We calculated the degree of spin polarisation near the Fermi level and maximum atomic spin moment of 19 crystals that contain nickel with PBE, using the unnamed plane-wave code, and collected the results in the table below.

| crystal | structure | degree of spin polarisation (%) | max. spin moment of an atom (μB) |
|---|---|---|---|
| NiMo | P4/mmm | 13 | 0.2 |
| NiCuIr | Fmm2 | 24 | 0.6 |
| MnFe2Ni | P2/m | 27 | 1.8 |
| Fe5Ni | R-3m | 48 | 2.8 |
| FeNiCl4 | Cmmm | 53 | 3.4 |
| Fe2Ni5Cu | Pmmm | 54 | 2.9 |
| MnFe2Ni5 | Pmmm | 55 | 3.2 |
| Fe2CoNiB4 | Pm | 56 | 0.9 |
| Ni3Sb | R-3m | 57 | 0.6 |
| NiCuAuPt | Pmm2 | 58 | 0.6 |
| Fe3CoNi2 | Pmmm | 58 | 2.7 |
| Fe2Co3Ni3 | Pmmm | 61 | 2.7 |
| Fe2CoNi | Cm | 61 | 2.6 |
| Co4Ni2Rh | R3m | 63 | 1.9 |
| FeCo3Ni3Pt | P-4m2 | 67 | 2.8 |
| Fe4Co3Ni | P4/mmm | 69 | 2.8 |
| CoNiCu | Fmm2 | 71 | 1.8 |
| Ni4Pd | R-3m | 77 | 0.8 |
| Ni3Pd | P4/mmm | 78 | 0.8 |

The maximum atomic spin moment and the degree of spin polarisation near the Fermi level did not follow each other in any evident way. The degree of spin polarisation near the Fermi level ranged from 13 % for NiMo to 78 % for Ni3Pd.